**Crystals of space group P4/mmm compared by Young's modulus, maximum zone-centre phonon frequency without LO shift and elastic constant C44**

Here are 11 crystals of space group P4/mmm. Their Young's modulus, maximum zone-centre phonon frequency without LO shift and elastic constant C44 were calculated with PET-OMat-S in UPET.

| crystal | Young's modulus (GPa) | max. phonon at Γ, no LO shift (cm⁻¹) | C44 (GPa) |
|---|---|---|---|
| YSn2Pb | 45.09 | 131.54 | 20.57 |
| Ga2PdPt | 62.74 | 184.44 | 37.16 |
| Al3NiAg2 | 69.92 | 308.70 | 20.91 |
| AlFe2Co | 107.86 | 355.49 | 96.82 |
| Mn3FeNi4 | 147.74 | 256.37 | 101.17 |
| Al4CoNiIr2 | 150.79 | 448.83 | 123.13 |
| SrRuNO2 | 204.92 | 567.80 | 77.90 |
| V2FeRu | 210.38 | 305.84 | 79.92 |
| Fe4Ni3Pt | 223.29 | 265.78 | 119.94 |
| Sr2HfMnO6 | 233.01 | 700.37 | 84.41 |
| CoRuSi2 | 242.44 | 454.44 | 87.88 |

The highest Young's modulus belongs to CoRuSi2 (242.44 GPa) and the lowest to YSn2Pb (45.09 GPa). The Young's modulus and the maximum zone-centre phonon frequency without LO shift tend to move together: higher Young's modulus, higher maximum zone-centre phonon frequency without LO shift. An exception: Fe4Ni3Pt has a higher Young's modulus than AlFe2Co (223.29 GPa, 107.86 GPa), and still its maximum zone-centre phonon frequency without LO shift is lower (265.78 cm⁻¹, 355.49 cm⁻¹). Mn3FeNi4 and Al3NiAg2 also break the trend: Mn3FeNi4 has the higher Young's modulus (147.74 GPa against 69.92 GPa), yet its maximum zone-centre phonon frequency without LO shift is lower (256.37 cm⁻¹ against 308.70 cm⁻¹). Mean Young's modulus: 219.25 GPa for the 3 crystals that contain ruthenium, 130.06 GPa for the others.